### Calculated lattice parameter a and formation energy for crystals of space group Imma that contain tellurium

The workflow computed lattice parameter a and formation energy for 17 crystals of space group Imma that contain tellurium. It used r2SCAN as the method and VASP as the program. The results are collected in the following table.

```
crystal     a (Å)  formation energy (eV/atom)
LiPTeO6      6.35                     −1.6306
HfSnTe2S2    7.85                     −0.7481
LiBiTeO6     7.28                     −1.1429
CdPb3Te4     6.47                     −0.4690
In2PTe       6.97                     −0.1211
HfSnTe4      7.96                     −0.5308
NbInTe4      7.49                     −0.3429
Cd3SnTe4     6.14                     −0.3736
LiTaTeO6     7.20                     −2.0494
WSnTe4       7.39                     −0.0213
Mg3ZnTeSe3   7.80                     −1.0749
NbSbTe4      7.64                     −0.2765
NbBiTe4      7.67                     −0.2957
MgSn2PbTe4   8.95                     −0.4718
GeSnTe2      8.73                     −0.1103
In2TeN       6.44                      0.2384
MgHgTe2      8.58                     −0.4681
```

The largest lattice parameter a in the table is that of MgSn2PbTe4, 8.95 Å. The smallest is that of Cd3SnTe4, 6.14 Å. The formation energy does not follow the lattice parameter a in any clear way here. Compare LiBiTeO6 with WSnTe4. Their lattice parameter a values, 7.28 Å and 7.39 Å, are nearly the same. Their formation energy values, −1.1429 eV/atom and −0.0213 eV/atom, are clearly different.